Calculations with revPBE in FLEUR MaX-R8.1 provided the band gaps of 6 crystals with the rock-salt structure that contain oxygen, which are listed in the table below. Before these calculations, all structures were relaxed with PBE. The mean atomic mass follows from the chemical formula, so it does not depend on the calculations.

```
crystal,band gap (eV),mean atomic mass (u)
CoO,0.00,37.47
CdO,0.00,64.20
NiO,0.00,37.35
ZnO,0.79,40.69
CaO,3.74,28.04
MgO,4.59,20.15
```

In general, a higher mean atomic mass goes with a smaller band gap, although the trend is not strict. The trend does not hold for ZnO and NiO. Although the mean atomic mass of ZnO is higher, at 40.69 u compared with 37.35 u, its band gap is larger: 0.79 eV against 0.00 eV.